**Results for crystals that contain tellurium: calculated mean nearest-neighbour distance and formation energy**

Listed below are the mean nearest-neighbour distance and formation energy of 8 crystals that contain tellurium, as obtained from calculations at the PBE level with the unnamed plane-wave code. The mean atomic mass given in the table is not a calculated quantity. It follows directly from the chemical formula.

```
crystal     structure  mean atomic mass (u)  mean nearest-neighbour distance (Å)  formation energy (eV/atom)
LaAgPbTeO6      F-43m                 67.76                               2.1783                      -1.314
Ba2YInTe5      Cmc2_1                124.04                               3.0419                      -1.325
Pb4Te2SeS          C2                149.38                               3.0258                      -0.455
GeSn3Te4        Pm-3m                117.39                               3.1603                      -0.213
Rb2NiTe2         Immm                 96.97                               3.0141                      -0.653
EuCdTeS           R3m                106.01                               2.9116                      -1.104
ZnCdTe2         P-4m2                108.25                               2.7354                      -0.451
Al4AsPTe3       P-6m2                 66.29                               2.6254                       0.096
```

With a formation energy of 0.096 eV/atom, Al4AsPTe3 stands at the top of the set. Ba2YInTe5 stands at the bottom, with -1.325 eV/atom. The data do not indicate a systematic dependence of the formation energy on the mean atomic mass.